The following 11 crystals that contain titanium were calculated with r2SCAN, using the unnamed plane-wave code. For each crystal the table shows the static permittivity, electronic permittivity and mean nearest-neighbour distance.

| crystal | structure | static relative permittivity | electronic relative permittivity | mean nearest-neighbour distance (Å) |
|---|---|---|---|---|
| K2TiF6 | P-3m1 | 8 | 2.2 | 2.076 |
| TiGeN2O | Cc | 9 | 4.6 | 1.798 |
| BaTiF6 | R-3m | 11 | 2.5 | 1.985 |
| MgTiO3 | P4mm | 13 | 3.8 | 1.874 |
| MgTiZnSnO6 | R3 | 17 | 4.4 | 1.955 |
| Zr3TiN4O2 | Amm2 | 18 | 5.8 | 1.966 |
| TiSiC2 | P3m1 | 18 | 11.3 | 1.934 |
| CaTiO3 | R-3 | 18 | 4.4 | 1.960 |
| La2MgTiO6 | R-3 | 45 | 4.9 | 2.055 |
| TiO2 | I4_1/amd | 47 | 6.0 | 1.933 |
| TiO2 | Pbca | 62 | 6.4 | 1.878 |

Crystals with a higher electronic permittivity mostly have a higher static permittivity as well, though this is a tendency and not a strict rule. Compare TiGeN2O with MgTiO3. Although TiGeN2O has the higher electronic permittivity (4.6 versus 3.8), its static permittivity of 9 is lower than the 13 of MgTiO3. The electronic permittivity is highest for TiSiC2 (11.3) and lowest for K2TiF6 (2.2).